This table covers 12 crystals that contain niobium. It shows density and volume per atom. These were computed with PBE, using the unnamed plane-wave code. Mean atomic mass comes from the formula alone. No calculation is needed.

| crystal | structure | mean atomic mass (u) | density (g/cm³) | volume per atom (Å³) |
|---|---|---|---|---|
| NaNb | rock salt | 58 | 4.1 | 23.5 |
| Nb3MoTe2 | P4mm | 105 | 7.9 | 22.1 |
| Nb3C2 | P6/mmm | 61 | 5.7 | 17.6 |
| Nb3C5 | I4/mmm | 42 | 6.7 | 10.4 |
| NbH2 | fluorite | 32 | 6.7 | 7.9 |
| Nb3B5 | P-6m2 | 42 | 6.8 | 10.1 |
| Nb3Br2 | R-3c | 88 | 7.6 | 19.3 |
| NbIn2P3 | P4mm | 69 | 5.7 | 20.3 |
| NbMo2Te6 | P-3m1 | 117 | 7.0 | 27.9 |
| NbMn | zinc blende | 74 | 6.1 | 20.0 |
| CaNb | R-3m | 66 | 4.7 | 23.7 |
| NbCrC3 | P-6m2 | 36 | 6.0 | 9.9 |

The largest volume per atom in the table belongs to NbMo2Te6. The smallest belongs to NbH2. Crystals with a larger volume per atom mostly have a higher mean atomic mass as well. Compare NaNb with Nb3Br2. NaNb has the larger volume per atom: 23.5 Å³ against 19.3 Å³. Its mean atomic mass is lower, though: 58 u against 88 u. The mean volume per atom is 12.6 Å³ for the 3 crystals that contain carbon, and 19.4 Å³ for the others.